Calculation of formation energy and mean nearest-neighbour distance for crystals that contain tin

For 12 crystals that contain tin, the formation energy and mean nearest-neighbour distance were calculated with PET-MAD-S 1.6 using UPET, and the values are given below. It should be kept in mind that the mean atomic mass is given by the formula alone.

| crystal | mean atomic mass (u) | formation energy (eV/atom) | mean nearest-neighbour distance (Å) |
|---|---|---|---|
| Si3Ge2Sn3C4 (P3m1) | 52.81 | 0.474 | 2.1302 |
| Mg2GeSnAs2P2 (C2) | 56.47 | −0.384 | 2.4485 |
| Ti3Sn (Cu3Au type) | 65.58 | −0.321 | 2.9403 |
| Cs4SnPbCl12 (P4/mmm) | 71.28 | −1.721 | 2.7688 |
| Cd2SnS3 (P2_1/m) | 73.28 | −0.633 | 2.7392 |
| Sn5C3 (P-43m) | 78.70 | 0.945 | 2.3255 |
| Cs2SnBr3Cl3 (R3m) | 81.18 | −1.688 | 2.8077 |
| SnSb2Te2S2 (I-4m2) | 97.36 | −0.057 | 2.8558 |
| GeSn2Te3 (P-3m1) | 115.47 | −0.183 | 3.1007 |
| SnPbSb2 (P-6m2) | 142.36 | 0.174 | 2.9994 |
| HfSn (P2_13) | 148.60 | −0.300 | 2.9286 |
| SnPbBi2 (P-6m2) | 185.97 | 0.175 | 3.0705 |

The smallest mean nearest-neighbour distance was calculated for Si3Ge2Sn3C4 and the largest for GeSn2Te3, with values of 2.1302 Å and 3.1007 Å respectively. A tendency is seen for the mean nearest-neighbour distance to rise with the mean atomic mass: a higher mean atomic mass mostly goes with a larger mean nearest-neighbour distance. Against the trend, a higher mean atomic mass is found for Sn5C3 than for Ti3Sn (78.70 u and 65.58 u), whereas the mean nearest-neighbour distance of Sn5C3 is smaller: 2.3255 Å, compared with 2.9403 Å.